Calculation of formation energy and volume per atom for crystals of space group P3m1

The table lists the formation energy and volume per atom of 15 crystals of space group P3m1, as calculated at the SevenNet-l3i5 level with SevenNet. Unlike the other quantities, the mean atomic mass follows from the composition alone and was not obtained from the calculations.

| crystal | formation energy (eV/atom) | volume per atom (Å³) | mean atomic mass (u) |
|---|---|---|---|
| WSi2C3 | 0.017 | 11.2 | 46 |
| ZnGeN2 | -0.042 | 12.0 | 42 |
| Zn2CdO3 | -1.248 | 13.8 | 49 |
| Si2Ge3Sn3 | 0.102 | 27.1 | 79 |
| In2NiSn | 0.016 | 22.2 | 102 |
| ScBiO3 | -2.201 | 13.7 | 60 |
| AlIn2As3 | -0.303 | 27.6 | 80 |
| MgZn2CdS4 | -0.902 | 22.4 | 49 |
| ZrAlWC | -0.330 | 15.1 | 79 |
| ScZr3HfAlN2 | -1.037 | 17.0 | 69 |
| AlGa3Sb3As | -0.169 | 28.4 | 85 |
| GeSn2C | 0.597 | 22.6 | 81 |
| Cu3TeSe2 | -0.095 | 21.5 | 79 |
| Si3SnO8 | -2.334 | 19.8 | 28 |
| Li2AlGa2As | -0.277 | 18.2 | 43 |

The largest volume per atom in the table is found for AlGa3Sb3As (28.4 Å³), and the smallest for WSi2C3 (11.2 Å³). A higher mean atomic mass is, in most cases, accompanied by a larger volume per atom. ScBiO3 goes against this: its mean atomic mass is higher than that of Si3SnO8 (60 u against 28 u), yet its volume per atom is smaller (13.7 Å³ against 19.8 Å³). Averaged over the 3 crystals that contain arsenic, the volume per atom is 24.7 Å³. For the remaining crystals, the average is 18.2 Å³. A pair with closely matching mean atomic masses is formed by AlIn2As3 (80 u) and ZrAlWC (79 u). Their volumes per atom are nevertheless clearly apart, at 27.6 Å³ and 15.1 Å³.

It should be kept in mind that the synthesis of all these crystals is not demonstrated by such calculations, and some are known only on paper.